Crystals that contain mercury, with calculated formation energy and elastic constant C13

Calculated data: formation energy and elastic constant C13 of 9 crystals that contain mercury. Method: PBEsol. Program: VASP 6.6.1.

| crystal | formation energy (eV/atom) | C13 (GPa) |
|---|---|---|
| Hg2TeS (P3m1) | -0.11 | 34.17 |
| HgZnTe2 (R3m) | -0.25 | 29.61 |
| Cd2HgTe3 (I-4m2) | -0.30 | 35.97 |
| Zn3HgTe4 (P3m1) | -0.31 | 28.35 |
| ZnHg2Se3 (P3m1) | -0.32 | 39.39 |
| Zn2CdHgSe4 (P3m1) | -0.49 | 39.47 |
| ZnCdHgS3 (P3m1) | -0.50 | 47.39 |
| LaHg2 (P6/mmm) | -0.59 | 44.04 |
| MgZn2HgS4 (P3m1) | -0.77 | 46.44 |

There is a tendency here. Crystals with a higher formation energy usually have a lower elastic constant C13. Compare Hg2TeS with Zn3HgTe4. Hg2TeS has the higher formation energy (-0.11 eV/atom against -0.31 eV/atom), but its elastic constant C13 is higher (34.17 GPa against 28.35 GPa).